For 19 crystals that contain oxygen, the density and band gap given below were calculated with rev-vdW-DF2 using CP2K.

| crystal | density (g/cm³) | band gap (eV) |
|---|---|---|
| ZrHfO4 (I4_1/a) | 8.306 | 4.2 |
| Li2PtO2 (Immm) | 7.439 | 1.5 |
| LuYAl2O6 (Fm-3m) | 6.886 | 2.9 |
| ZrHfO4 (C2/m) | 6.652 | 4.1 |
| PbSb2O6 (P-31m) | 6.489 | 1.5 |
| Sr2PdO3 (Immm) | 5.987 | 0.2 |
| Ba2ZrO4 (I4/mmm) | 5.950 | 3.1 |
| CdSn3O4 (P4mm) | 5.836 | 0.8 |
| NbO2 (R-3m) | 5.817 | 0.0 |
| SrO (P4/nmm) | 5.061 | 3.0 |
| SrTiO3 (P4mm) | 5.025 | 1.8 |
| Sc3InO6 (Pm) | 4.526 | 2.6 |
| CuScO2 (P6_3/mmc) | 4.520 | 2.4 |
| TiGeO4 (I-4m2) | 4.498 | 2.5 |
| TiO2 (P4_2/mnm) | 4.206 | 1.8 |
| TiO2 (I4_1/amd) | 3.828 | 2.0 |
| TiClO (Pmmn) | 3.414 | 0.0 |
| CO2 (P6_422) | 2.939 | 6.0 |
| SnSiO4 (F-43m) | 2.571 | 2.7 |

No clear link between band gap and density can be seen in these values. Of the crystals listed, 3 contain zirconium. Their mean density is 6.969 g/cm³, compared with 4.940 g/cm³ for the others.